The table gives lattice parameter a, formation energy and density for 6 crystals of space group Pm-3n that contain gold, calculated with PBEsol in the unnamed code. The column of mean atomic mass needs no calculation, only the formula.

| crystal | a (Å) | mean atomic mass (u) | formation energy (eV/atom) | density (g/cm³) |
|---|---|---|---|---|
| V3Au | 4.8080 | 87.4 | -0.0861 | 10.5 |
| Ga3Au | 5.2012 | 101.5 | -0.0319 | 9.6 |
| Nb3Au | 5.1741 | 118.9 | -0.1375 | 11.4 |
| In3Au | 5.6842 | 135.4 | 0.0127 | 9.8 |
| AuHg3 | 5.5084 | 199.7 | 0.0673 | 15.9 |
| Tl3Au | 5.8847 | 202.5 | 0.0853 | 13.2 |

A higher density tends to go with a higher mean atomic mass, though not in every case. Not every pair follows the tendency. V3Au has a higher density than Ga3Au (10.5 g/cm³ and 9.6 g/cm³), but its mean atomic mass is lower (87.4 u and 101.5 u). Volume per atom explains it. For Ga3Au it is 17.588 Å³, for V3Au only 13.893 Å³. Since density is mean atomic mass divided by this volume, Ga3Au ends up less dense even with its heavier atoms. The density increases step by step in Ga3Au 9.6 g/cm³, In3Au 9.8 g/cm³, Tl3Au 13.2 g/cm³, a series in which one element descends one group. AuHg3 has the highest density in the table, at 15.9 g/cm³, and Ga3Au the lowest, at 9.6 g/cm³.